Minimum optical phonon frequency, density and shear modulus across a set of crystals of space group C2/m

Calculated values of minimum optical phonon frequency, density and shear modulus for 9 crystals of space group C2/m are collected in the table. The calculations used MACE-MPA-0+D3(BJ) in MACE.

```
crystal,min. optical phonon at Γ (cm⁻¹),density (g/cm³),shear modulus (GPa)
In4Se3S,17.61,5.113,15.2
K2LaAlTe4,21.04,4.683,16.6
LiBiI4,36.65,5.473,8.2
ZrHf2TiS8,39.21,4.944,26.3
ZrHf4S10,40.09,5.753,25.3
BiSbTe2Se,42.38,7.097,17.9
HfSn4S10,45.51,4.875,25.2
ScIn3Cu4O8,57.09,5.835,34.3
Y2Sc3N5,176.55,5.040,148.7
```

Y2Sc3N5 shows the highest minimum optical phonon frequency here (176.55 cm⁻¹), In4Se3S the lowest (17.61 cm⁻¹). On the whole, the crystals with a higher shear modulus are also those with a higher minimum optical phonon frequency, with some exceptions. Against the trend, the minimum optical phonon frequency of ZrHf2TiS8 (39.21 cm⁻¹) is lower than that of BiSbTe2Se (42.38 cm⁻¹), even though the shear modulus of ZrHf2TiS8 is higher, 26.3 GPa against 17.9 GPa.